Here we turn to 6 crystals of two elements. Their effective electron mass, minimum optical phonon frequency and formation energy, as listed in the table, come from calculations with r2SCAN performed in the unnamed plane-wave code.

| crystal | electron mass (mₑ) | min. optical phonon at Γ (cm⁻¹) | formation energy (eV/atom) |
|---|---|---|---|
| In2O3 (R-3c) | 0.19 | 127.62 | -1.8301 |
| SnO2 (C222_1) | 0.46 | -61.67 | -1.3855 |
| Si3N4 (Fd-3m) | 0.38 | 319.58 | -1.1217 |
| Mg3P2 (P-3m1) | 0.34 | 148.18 | -0.7853 |
| RuAs2 (Pnnm) | 0.76 | 134.43 | -0.4595 |
| Ga4C3 (R-3m) | 0.21 | 99.95 | 0.4126 |

Within this set, Si3N4 shows the highest minimum optical phonon frequency and SnO2 the lowest. In this set, knowing the minimum optical phonon frequency of a crystal says little about its formation energy.

In the table of phonon frequencies, a negative entry denotes an imaginary frequency. Such a mode indicates that the structure is not stable in the form considered here.